# Computed band gaps for a set of crystals of space group Fm-3m that contain fluorine

We calculate the band gaps of 8 crystals of space group Fm-3m that contain fluorine with LDA, using ABINIT, and collect the results in the table below. Before these calculations, another method, r2SCAN, relaxed the structures. You do not need a calculation for the mean atomic mass, since the formula already gives it.

\begin{tabular}{lrr}
\hline
crystal & mean atomic mass (u) & band gap (eV) \\
\hline
SbF3 & 45 & 3.50 \\
BiF3 & 66 & 4.01 \\
InF3 & 43 & 0.44 \\
Rb2KScF6 & 37 & 6.27 \\
NaPF6 & 21 & 7.23 \\
Rb2KAsF6 & 40 & 4.37 \\
YF3 & 36 & 5.78 \\
Rb2KAlF6 & 35 & 6.42 \\
\hline
\end{tabular}

The band gap is largest for NaPF6, at 7.23 eV, and smallest for InF3, at 0.44 eV. The mean atomic mass and the band gap mostly move in opposite directions: where the mean atomic mass is higher, the band gap is usually smaller. The tendency breaks for BiF3 and InF3. With 66 u against 43 u, the mean atomic mass of BiF3 is higher, yet its band gap (4.01 eV) is larger than that of InF3 (0.44 eV).

As a rule, LDA gives band gaps below the measured ones.